Results for indium-doped crystals: distance to the site's neighbours and change in volume per atom

This page collects calculated distance to the site's neighbours and change in volume per atom for 11 indium-doped crystals. The calculations used PET-OMAD-S as implemented in UPET.

```
crystal,crystal structure,defect,mean distance to neighbours (Å),change in volume (%)
Al4GaCuO8,F-43m,"In-doped, cell of 28 atoms",2.1463,3.650
TaSiC2,P3m1,"In-doped, cell of 32 atoms",2.1654,2.618
Si5GeC4,I-4,"In-doped, cell of 40 atoms",2.2124,2.355
CaSi2,CdI2 type,"In-doped, cell of 27 atoms",2.5510,2.065
Al2GaP3,Cm,"In-doped, cell of 24 atoms",2.5062,1.819
ZnTe,zinc blende,"In-doped, cell of 32 atoms",2.7960,1.607
Ge,P4_32_12,"In-doped, cell of 24 atoms",2.6549,1.480
PtBiSb,R3,"In-doped, cell of 24 atoms",2.7687,0.127
SnTe,I4/mmm,"In-doped, +1% biaxial strain in the (001) plane, cell of 32 atoms",3.1444,-0.163
CdSnSb2,R3m,"In-doped, cell of 28 atoms",2.8644,-0.272
SnPbSe2,R-3m,"In-doped, cell of 28 atoms",2.9577,-1.132
```

The change in volume per atom is largest for In-doped Al4GaCuO8 and smallest for In-doped SnPbSe2, with values of 3.650 % and −1.132 %. Sorting by distance to the site's neighbours roughly reverses the order by change in volume per atom: a larger distance to the site's neighbours mostly goes with a smaller change in volume per atom. In-doped CaSi2 goes against this tendency. Its distance to the site's neighbours is larger than that of In-doped Al2GaP3 (2.5510 Å against 2.5062 Å), yet its change in volume per atom is larger (2.065 % against 1.819 %).